# Minimum optical phonon frequency, formation energy and elastic constant C44 of crystals that contain copper

Listed are 11 crystals that contain copper with their minimum optical phonon frequency, formation energy and elastic constant C44, as calculated with PET-OMAD-S in UPET.

| crystal | structure | min. optical phonon at Γ (cm⁻¹) | formation energy (eV/atom) | C44 (GPa) |
|---|---|---|---|---|
| CuRu | WC type | 132 | 0.3172 | 73.16 |
| Nb2CuRu | P4/mmm | 130 | −0.0032 | 74.53 |
| Cu2AgPd | P4/mmm | 119 | −0.0314 | 83.16 |
| GaCuAg | I4mm | 117 | −0.0250 | 47.56 |
| CuS2 | Pa-3 | 102 | −0.1977 | 40.97 |
| KCu2Se2 | I4/mmm | 85 | −0.5377 | 16.92 |
| Li6GaCu | P-6m2 | 70 | −0.0677 | 9.30 |
| Li2Cu2TeSe | P4mm | 42 | −0.5804 | 17.65 |
| Cs2CuAsBr6 | P4/mmm | 38 | −1.0576 | 13.84 |
| Cu2HgGeTe4 | I-42m | 32 | −0.0697 | 24.84 |
| TiCu2HgTe4 | I-42m | 26 | −0.1797 | 9.31 |

The minimum optical phonon frequency broadly follows the elastic constant C44: crystals whose elastic constant C44 is higher mostly have a higher minimum optical phonon frequency. Cu2HgGeTe4 departs from this: its elastic constant C44 is higher than that of Li6GaCu (24.84 GPa against 9.30 GPa), yet its minimum optical phonon frequency is lower (32 cm⁻¹ against 70 cm⁻¹). The elastic constant C44 of Li6GaCu (9.30 GPa) is close to that of TiCu2HgTe4 (9.31 GPa), while the minimum optical phonon frequency is 70 cm⁻¹ and 26 cm⁻¹ respectively.